We calculate the mean nearest-neighbour distance, density and formation energy of 6 crystals of three elements with PBEsol, using VASP 6.6.1, and collect the results in the table below. We compute the mean atomic mass from the formula rather than from the simulations.

| crystal | structure | mean atomic mass (u) | mean nearest-neighbour distance (Å) | density (g/cm³) | formation energy (eV/atom) |
|---|---|---|---|---|---|
| SiP2O7 | P2_1/c | 20 | 1.55 | 3.5 | −2.3748 |
| ScBN2 | Amm2 | 21 | 1.60 | 3.6 | −1.1948 |
| Li2InRh | F-43m | 58 | 2.70 | 6.4 | −0.3561 |
| TaNb4As5 | C2/m | 93 | 2.61 | 8.6 | −0.3212 |
| Ga4InAs5 | I-4 | 77 | 2.47 | 5.4 | −0.2857 |
| WSiGe | Pmc2_1 | 95 | 2.52 | 10.6 | −0.2170 |

Li2InRh gives the largest mean nearest-neighbour distance, 2.70 Å. At the other end, SiP2O7 gives 1.55 Å. The table shows a tendency for the density to increase with the mean nearest-neighbour distance. Li2InRh departs from this tendency. Its mean nearest-neighbour distance is larger than that of WSiGe (2.70 Å against 2.52 Å), but its density is lower (6.4 g/cm³ against 10.6 g/cm³).